We look at 6 films with (001) faces. Their electron affinity and band gap were calculated with PBE+D3(BJ). The code was GPAW 26.7.0. Geometry: relaxed with PBE before the calculations shown here.

| crystal | crystal structure | film | electron affinity (eV) | band gap (eV) |
|---|---|---|---|---|
| Ge3SeO5(001) | – | 11 Å, Se at the surface | 5.073 | 1.25 |
| SnO2(001) | rutile | 9.7 Å | 5.966 | 0.28 |
| AlInO3(001) | C2/m | 5.9 Å | 5.487 | 0.98 |
| GeO2(001) | P4_2/mnm | 4.4 Å | 6.370 | 0.57 |
| SiO2(001) | rutile | 4.0 Å | 5.006 | 2.00 |
| RbF(001) | rock salt | 17.2 Å | 0.807 | 4.88 |

The electron affinity ranges from 0.807 eV for RbF(001) to 6.370 eV for GeO2(001). As a rule, a larger electron affinity comes with a smaller band gap. The rule is not strict. GeO2(001) and SnO2(001) are one exception. The electron affinity of GeO2(001) is larger (6.370 eV against 5.966 eV). But its band gap is larger (0.57 eV against 0.28 eV).